# Comparison of refractive index and birefringence across crystals that contain titanium

This page collects the refractive index and birefringence of 10 crystals that contain titanium, as calculated with r2SCAN in the unnamed code.

```
crystal           structure  long-wavelength refractive index  birefringence, extraordinary less ordinary index
TiO2                 rutile                             2.645                                            0.2294
TiSnO4               I4_1md                             2.316                                            0.1519
Ba2TiSnO6             Fm-3m                             2.207                                            0.0000
Ba2ZrTiO6             Fm-3m                             2.265                                            0.0000
Ba2HfTiO6             Fm-3m                             2.245                                            0.0000
SrTiO3     cubic perovskite                             2.374                                            0.0000
PbTiO3                 P4mm                             2.438                                           -0.0647
TiO2               I4_1/amd                             2.452                                           -0.0897
BaTiO3                  R3m                             2.290                                           -0.1101
BaTiO3                 P4mm                             2.337                                           -0.1515
```

Set against each other, the birefringence and the refractive index of these crystals show no clear connection.